For 17 crystals that contain silicon, the densities of states near the Fermi level were computed at the PBE level with FLEUR. The results are collected in the table. The calculations were performed on structures previously relaxed at the PBEsol level. The mean atomic mass given in the table is derived from the formula, not from the calculations.

<table>
<tr><th>crystal</th><th>mean atomic mass (u)</th><th>DOS within 0.2 eV of the Fermi level (states/eV per atom)</th></tr>
<tr><td>MoSiGe (I4mm)</td><td>65.55</td><td>0.120</td></tr>
<tr><td>Si3C (P-4m2)</td><td>24.07</td><td>0.133</td></tr>
<tr><td>Co2NiSi6 (Immm)</td><td>38.34</td><td>0.215</td></tr>
<tr><td>Ni2PtRuSi4 (Pm)</td><td>65.73</td><td>0.244</td></tr>
<tr><td>NbW2Si6 (Fmmm)</td><td>69.90</td><td>0.272</td></tr>
<tr><td>TiNbSi2Ge2 (F222)</td><td>57.03</td><td>0.276</td></tr>
<tr><td>NiIrSiGe (Pmc2_1)</td><td>87.91</td><td>0.338</td></tr>
<tr><td>Pd2Pt3Si3Ge2 (Cmmm)</td><td>102.76</td><td>0.360</td></tr>
<tr><td>Co3PdSi4 (R3)</td><td>49.44</td><td>0.422</td></tr>
<tr><td>LaNiPtSi2 (I4mm)</td><td>89.77</td><td>0.437</td></tr>
<tr><td>BaSi2 (R-3m)</td><td>64.50</td><td>0.462</td></tr>
<tr><td>ZrNbCo4Si4 (C2/m)</td><td>53.22</td><td>0.486</td></tr>
<tr><td>Co2NiMo2Si4 (P3m1)</td><td>53.42</td><td>0.492</td></tr>
<tr><td>CaPd2Si2 (I4/mmm)</td><td>61.82</td><td>0.529</td></tr>
<tr><td>HfNb3Si4 (Pm)</td><td>71.19</td><td>0.530</td></tr>
<tr><td>YCo2Si2 (I4/mmm)</td><td>52.59</td><td>0.540</td></tr>
<tr><td>NbSiC2 (P-4m2)</td><td>36.25</td><td>0.644</td></tr>
</table>

No systematic connection is found between the density of states near the Fermi level and the mean atomic mass of the crystals listed. The density of states near the Fermi level ranges from 0.120 states/eV per atom for MoSiGe to 0.644 states/eV per atom for NbSiC2. A mean density of states near the Fermi level of 0.274 states/eV per atom is found for the 4 crystals that contain germanium, compared with 0.416 states/eV per atom for the remainder.